The table lists gap between filled and empty levels and maximum atomic spin moment for 11 hydrogen interstitials. All values were calculated with PBE in GPAW. The crystal structures were relaxed beforehand with PBEsol.

```
crystal,crystal structure,defect,gap between filled and empty levels (eV),max. spin moment of an atom (μB)
SiO2,P1,"H interstitial, cell of 25 atoms",4.74,0.3
KNa4Cl5,Immm,"H interstitial, cell of 31 atoms",2.09,0.2
Al2O3,R-3c,"H interstitial, cell of 41 atoms",1.98,0.2
MgH4C4O4,C2,"H interstitial, cell of 27 atoms",0.96,0.2
C,P6_3/mmc,"H interstitial, cell of 49 atoms",0.74,0.2
WMoPb2O8,I-4,"H interstitial, cell of 25 atoms",0.43,0.7
Y2TeO6,R-3,"H interstitial, cell of 37 atoms",0.25,0.2
TlBr,rock salt,"H interstitial, cell of 33 atoms",0.19,0.1
LiC,Immm,"H interstitial, −1.2% biaxial strain in the (001) plane, cell of 33 atoms",0.14,0.1
Hf3TiO8,I-42m,"H interstitial, cell of 25 atoms",0.00,0.5
ScAl2GaN4,Pm,"H interstitial, +3% biaxial strain in the (010) plane, cell of 33 atoms",0.00,0.3
```

In these data, the gap between filled and empty levels does not follow the maximum atomic spin moment in any clear way.